Computed density of states near the Fermi level, distance to the site's neighbours and change in volume per atom of point defects in crystals that contain germanium

This file holds density of states near the Fermi level, distance to the site's neighbours and change in volume per atom for 17 point defects in crystals that contain germanium. The values come from PBE calculations run in CP2K 2026.2.

```json
[
  {"crystal": "WSiGe", "crystal structure": "Cm", "defect": "11.1% Bi", "DOS within 0.4 eV of the Fermi level (states/eV per atom)": 0.25, "mean distance to neighbours (Å)": 2.8197, "change in volume (%)": 3.333},
  {"crystal": "W3Si5Ge", "crystal structure": "Cm", "defect": "Ga-doped, cell of 27 atoms", "DOS within 0.4 eV of the Fermi level (states/eV per atom)": 0.19, "mean distance to neighbours (Å)": 2.6744, "change in volume (%)": 0.632},
  {"crystal": "Si2GeC", "crystal structure": "P3m1", "defect": "11.1% N", "DOS within 0.4 eV of the Fermi level (states/eV per atom)": 0.19, "mean distance to neighbours (Å)": 2.0892, "change in volume (%)": 0.481},
  {"crystal": "SiGeSn2", "crystal structure": "R3m", "defect": "25% Sb", "DOS within 0.4 eV of the Fermi level (states/eV per atom)": 0.25, "mean distance to neighbours (Å)": 2.8127, "change in volume (%)": 3.956},
  {"crystal": "Ge4Sn", "crystal structure": "C2/m", "defect": "4.17% P", "DOS within 0.4 eV of the Fermi level (states/eV per atom)": 0.13, "mean distance to neighbours (Å)": 2.5343, "change in volume (%)": 0.102},
  {"crystal": "Ge5Sn3", "crystal structure": "Pm", "defect": "8.33% Ga", "DOS within 0.4 eV of the Fermi level (states/eV per atom)": 0.12, "mean distance to neighbours (Å)": 2.5227, "change in volume (%)": -1.485},
  {"crystal": "MoGe2", "crystal structure": "Pnma", "defect": "12.5% W", "DOS within 0.4 eV of the Fermi level (states/eV per atom)": 0.15, "mean distance to neighbours (Å)": 2.6999, "change in volume (%)": -0.019},
  {"crystal": "SiGe2Sn3", "crystal structure": "P3m1", "defect": "25% P", "DOS within 0.4 eV of the Fermi level (states/eV per atom)": 0.18, "mean distance to neighbours (Å)": 2.6461, "change in volume (%)": 0.255},
  {"crystal": "Si2Ge7Sn", "crystal structure": "R3m", "defect": "25% Ga", "DOS within 0.4 eV of the Fermi level (states/eV per atom)": 0.13, "mean distance to neighbours (Å)": 2.5074, "change in volume (%)": 0.837},
  {"crystal": "Ni8Si3Ge", "crystal structure": "Pm", "defect": "6.25% Au", "DOS within 0.4 eV of the Fermi level (states/eV per atom)": 0.45, "mean distance to neighbours (Å)": 2.6775, "change in volume (%)": 3.200},
  {"crystal": "Si2Ge3Sn", "crystal structure": "P3m1", "defect": "8.33% Sb", "DOS within 0.4 eV of the Fermi level (states/eV per atom)": 0.16, "mean distance to neighbours (Å)": 2.7351, "change in volume (%)": 2.630},
  {"crystal": "WGe2", "crystal structure": "I4/mmm", "defect": "20% Ta", "DOS within 0.4 eV of the Fermi level (states/eV per atom)": 0.33, "mean distance to neighbours (Å)": 2.7633, "change in volume (%)": 1.218},
  {"crystal": "ZnGeAsP", "crystal structure": "R3m", "defect": "25% Al", "DOS within 0.4 eV of the Fermi level (states/eV per atom)": 0.23, "mean distance to neighbours (Å)": 2.4509, "change in volume (%)": 0.981},
  {"crystal": "Si2Ge3Pb", "crystal structure": "Cm", "defect": "12.5% Al", "DOS within 0.4 eV of the Fermi level (states/eV per atom)": 0.15, "mean distance to neighbours (Å)": 2.4994, "change in volume (%)": 0.402},
  {"crystal": "Ge3C", "crystal structure": "P-4m2", "defect": "8.33% Ga", "DOS within 0.4 eV of the Fermi level (states/eV per atom)": 0.13, "mean distance to neighbours (Å)": 2.1445, "change in volume (%)": -0.225},
  {"crystal": "HfTiGe2", "crystal structure": "Amm2", "defect": "25% Zr", "DOS within 0.4 eV of the Fermi level (states/eV per atom)": 0.53, "mean distance to neighbours (Å)": 3.0159, "change in volume (%)": 0.176},
  {"crystal": "Ge7C", "crystal structure": "P3m1", "defect": "14.3% Bi", "DOS within 0.4 eV of the Fermi level (states/eV per atom)": 0.34, "mean distance to neighbours (Å)": 2.7886, "change in volume (%)": 12.312}
]
```

As a rule of thumb, a larger change in volume per atom comes with a higher density of states near the Fermi level in this table. Some crystals do not follow it. Si2Ge3Sn with 8.33% Sb is an exception. Its change in volume per atom is larger than that of HfTiGe2 with 25% Zr (2.630 % against 0.176 %). Yet its density of states near the Fermi level is lower: 0.16 states/eV per atom against 0.53 states/eV per atom. Likewise, Si2Ge7Sn with 25% Ga has a larger change in volume per atom than SiGe2Sn3 with 25% P, 0.837 % against 0.255 %, but a lower density of states near the Fermi level, 0.13 states/eV per atom against 0.18 states/eV per atom. The 3 crystals that contain carbon have a mean change in volume per atom of 4.189 %. The others have a mean of 1.158 %. The largest change in volume per atom belongs to Ge7C with 14.3% Bi (12.312 %). The smallest change in volume per atom belongs to Ge5Sn3 with 8.33% Ga (−1.485 %).